For 8 crystals that contain arsenic, the band gap on the k-point mesh and net spin moment per atom listed in the table are results of calculations carried out with VASP at the PBE+U level. Zero stands for any gap under 0.1 eV.

| crystal | structure | gap on the k-point mesh (eV) | net moment per atom (μB) |
|---|---|---|---|
| GdPd4As6 | C2/c | 0.0 | 0.650 |
| MnZn2As2O9 | I4cm | 0.0 | 0.214 |
| GdFe4As12 | Im-3 | 0.0 | 0.356 |
| EuGd2Pd9As6 | C2/m | 0.0 | 0.404 |
| V2NiAs2O8 | P2_1/c | 0.8 | 0.000 |
| Tl2NiAsO4 | P2_1 | 1.4 | 0.125 |
| NiPbAsO4 | P-1 | 1.5 | 0.000 |
| GaFe2AsO6 | R3 | 1.6 | 0.000 |

The 5 crystals that contain oxygen have a mean band gap on the k-point mesh of 1.1 eV, compared with 0.0 eV for the remainder. On the whole, the band gap on the k-point mesh and the net spin moment per atom move in opposite directions: where the band gap on the k-point mesh is larger, the net spin moment per atom is usually smaller. One pair that goes against it is Tl2NiAsO4 and V2NiAs2O8. Although Tl2NiAsO4 has the larger band gap on the k-point mesh, 1.4 eV compared with 0.8 eV, its net spin moment per atom of 0.125 μB is larger than the 0.000 μB of V2NiAs2O8.